# Density, mean nearest-neighbour distance, shear modulus and bulk modulus computed for crystals of space group P-43m

Using MACE 0.3.16 at the MACE-MPA-0 level, we obtain the density, mean nearest-neighbour distance, shear modulus and bulk modulus for 9 crystals of space group P-43m. The table below summarizes them.

```
crystal      density (g/cm³)  mean nearest-neighbour distance (Å)  shear modulus (GPa)  bulk modulus (GPa)
Ti5V3Cr16               6.41                               2.5409                57.94              184.88
Si3P4                   2.61                               2.2808                36.98               73.24
Hf4Ni4Si3Ge             9.46                               2.4977                76.38              159.07
ZrTi3Pd4Sn4             7.70                               2.6913                38.79              108.08
Li3NbS4                 1.73                               2.3929                 8.91               15.20
Y4MgP4O                 3.98                               2.2942                31.44               72.51
Y3ScNi4Sb4              6.82                               2.7094                57.17               98.55
Mg4TeSe3                3.34                               2.6350                17.37               45.73
Li4Zn4AsP3              3.87                               2.5077                41.76               68.86
```

Hf4Ni4Si3Ge shows the highest density in the table (9.46 g/cm³), while Li3NbS4 shows the lowest (1.73 g/cm³). A higher bulk modulus tends to go with a higher density in this table. One exception concerns Ti5V3Cr16 and ZrTi3Pd4Sn4: Ti5V3Cr16 has the higher bulk modulus, 184.88 GPa compared with 108.08 GPa, but its density, 6.41 g/cm³, is lower than the 7.70 g/cm³ of ZrTi3Pd4Sn4. A comparison of Si3P4 with Li4Zn4AsP3 gives one more exception. The bulk modulus is higher for Si3P4 (73.24 GPa) than for Li4Zn4AsP3 (68.86 GPa), but the density is lower for Si3P4 (2.61 g/cm³) than for Li4Zn4AsP3 (3.87 g/cm³). The 3 crystals that contain phosphorus have a mean density of 3.49 g/cm³, the others one of 5.91 g/cm³.